## Calculated gap between filled and empty levels and maximum atomic spin moment for point defects in crystals that contain antimony

Below you'll find gap between filled and empty levels and maximum atomic spin moment of 10 point defects in crystals that contain antimony, as calculated with LAK in VASP. All calculations start from structures already relaxed with PBEsol.

| crystal | crystal structure | defect | gap between filled and empty levels (eV) | max. spin moment of an atom (μB) |
|---|---|---|---|---|
| TiCoSb | R3m | 25% Fe, −2% biaxial strain in the (111) plane | 0.000 | 1.67 |
| Al3SbAs2 | I-4m2 | Ge-doped, cell of 30 atoms | 0.272 | 0.14 |
| BiSbTe2Se | – | Si-doped, sheet, cell of 20 atoms | 0.171 | 0.18 |
| Sb2S2IBr | – | 25% Se, sheet | 0.033 | 0.21 |
| BiSbSe3 | – | Ti-doped, sheet, cell of 20 atoms | 0.352 | 0.86 |
| Al6Sb3As2P | P31m | P-on-Al antisite (next to 1 As and 3 Sb), cell of 36 atoms | 0.141 | 0.00 |
| Al4SbAs2P | Pm | As interstitial, cell of 33 atoms | 0.193 | 0.18 |
| BiSbTe2S | – | 12.5% P, sheet | 0.000 | 0.10 |
| AlSb | zinc blende | Sb vacancy, cell of 31 atoms | 0.000 | 0.06 |
| Sr2AlSbO6 | Fm-3m | Sb vacancy, cell of 39 atoms | 0.000 | 0.49 |

There's no obvious connection between gap between filled and empty levels and maximum atomic spin moment in these numbers. For the P-on-Al antisite in Al6Sb3As2P the maximum atomic spin moment is 0.00 μB, the smallest in the set, whereas TiCoSb with 25% Fe reaches 1.67 μB, the largest.